This table collects 7 crystals that contain molybdenum together with their shear modulus and Poisson's ratio. The values come from calculations with vdW-DF-C09, run in SIESTA.

| crystal | shear modulus (GPa) | Poisson's ratio |
|---|---|---|
| WMo (CsCl type) | 146 | 0.296 |
| CdMoSiO6 (P312) | 56 | 0.332 |
| HfCdMoO6 (P312) | 53 | 0.326 |
| MoS2 (R-3m) | 51 | 0.176 |
| WMo3S8 (Pmm2) | 50 | 0.199 |
| MoS2 (P6_3/mmc) | 49 | 0.201 |
| Ba2CaMoO6 (I4/m) | 31 | 0.385 |

The highest shear modulus belongs to WMo (146 GPa), and the lowest to Ba2CaMoO6 (31 GPa). If you compare the Poisson's ratio with the shear modulus, no clear pattern shows up in this table.